Crystals of the WC type that contain aluminium: calculated maximum zone-centre phonon frequency without LO shift, density of states near the Fermi level and minimum optical phonon frequency

This table gathers calculated values of maximum zone-centre phonon frequency without LO shift, density of states near the Fermi level and minimum optical phonon frequency for 6 crystals of the WC type that contain aluminium. The calculations used r2SCAN and were run in VASP.

```
crystal	max. phonon at Γ, no LO shift (cm⁻¹)	DOS within 0.2 eV of the Fermi level (states/eV per atom)	min. optical phonon at Γ (cm⁻¹)
AlAg	260.12	0.21	130.5
ZrAl	305.23	1.10	156.7
HfAl	305.14	1.00	159.3
TaAl	336.71	0.44	175.9
NbAl	341.68	0.58	177.9
AlW	380.49	0.56	182.2
```

The maximum zone-centre phonon frequency without LO shift does not follow the density of states near the Fermi level in any obvious way here. Among these crystals, ZrAl has the highest density of states near the Fermi level (1.10 states/eV per atom) and AlAg the lowest (0.21 states/eV per atom).